This table covers 17 point defects in crystals that contain molybdenum. Their gap between filled and empty levels and maximum shift of a host atom were obtained from calculations with r2SCAN+D3(BJ) in VASP.

```
crystal     crystal structure                                               defect  gap between filled and empty levels (eV)  max. shift of a host atom (Å)
WMoSeS3                  P3m1                   S-on-Se antisite, cell of 24 atoms                                      1.01                           0.02
Mo4Se5S3                   Cm     Se-on-S antisite (site 1 of 3), cell of 24 atoms                                      0.94                           0.02
WMoSe2S2                   Cm     S-on-Se antisite (site 4 of 4), cell of 24 atoms                                      0.87                           0.03
WMoTeSe3                 P3m1                  Se-on-Te antisite, cell of 24 atoms                                      0.93                           0.03
MoSe2                P6_3/mmc                     H interstitial, cell of 25 atoms                                      0.00                           0.04
WMo3S8                   Pmm2            S vacancy (site 1 of 4), cell of 23 atoms                                      0.45                           0.05
WMoSe4                  P-3m1                     H interstitial, cell of 37 atoms                                      0.00                           0.05
Mo4Se7S                    Pm                     H interstitial, cell of 25 atoms                                      0.00                           0.05
MoSeS                   P-3m1                         Se vacancy, cell of 23 atoms                                      0.09                           0.06
W3MoS8                   Pmm2      S-on-W antisite (site 1 of 3), cell of 24 atoms                                      0.14                           0.07
W2MoTeS5                   Cm            S vacancy (site 2 of 5), cell of 26 atoms                                      0.50                           0.07
Mo4Te3SeS4               P3m1            S vacancy (site 2 of 4), cell of 35 atoms                                      0.00                           0.15
Mo4Se3S5                   Cm    Se-on-Mo antisite (site 1 of 4), cell of 24 atoms                                      0.00                           0.20
W2Mo2TeS7                P3m1  Mo vacancy (next to 3 S and 3 Te), cell of 35 atoms                                      0.00                           0.21
W2Mo2Se7S                  Pm          Mo vacancy (next to 6 Se), cell of 23 atoms                                      0.00                           0.47
Mo2TeS3                  P3m1                     S interstitial, cell of 25 atoms                                      0.00                           1.31
Mo2SeS3                 P-3m1                    Se interstitial, cell of 37 atoms                                      0.00                           1.64
```

In most pairs of crystals, the one whose maximum shift of a host atom is larger has the smaller gap between filled and empty levels. Take the S-on-W antisite in W3MoS8 and the H interstitial in MoSe2. The maximum shift of a host atom of the S-on-W antisite in W3MoS8 is larger, 0.07 Å against 0.04 Å, but its gap between filled and empty levels, 0.14 eV, is larger than that of the H interstitial in MoSe2, 0.00 eV.